Results for bismuth-doped crystals: maximum atomic spin moment and maximum gap near the Fermi level

Calculated with LDA in CP2K 2026.2, the maximum atomic spin moment and maximum gap near the Fermi level of 6 bismuth-doped crystals are collected in the table below. Structures come from a prior relaxation with PBE.

| crystal | crystal structure | defect | max. spin moment of an atom (μB) | max. gap near the Fermi level (eV) |
|---|---|---|---|---|
| KSbSe2 | P2/c | Bi-doped, cell of 32 atoms | 0.737 | 0.469 |
| Rb2TeS | P3 | Bi-doped, cell of 36 atoms | 0.666 | 0.290 |
| K2MnTe2 | Ibam | Bi-doped, cell of 30 atoms | 4.642 | 0.572 |
| GePbB2O6 | R-3 | Bi-doped, cell of 40 atoms | 0.840 | 3.108 |
| TiZnO3 | R-3 | Bi-doped, cell of 40 atoms | 0.188 | 1.567 |
| Mg2TiGeO6 | R3 | Bi-doped, cell of 40 atoms | 0.203 | 1.271 |

Bi-doped GePbB2O6 has the largest maximum gap near the Fermi level, 3.108 eV, while Bi-doped Rb2TeS has the smallest, 0.290 eV. No clear link between the maximum gap near the Fermi level and the maximum atomic spin moment appears in these data. Averaged over the 3 crystals that contain oxygen, the maximum gap near the Fermi level is 1.982 eV, against 0.444 eV for the rest.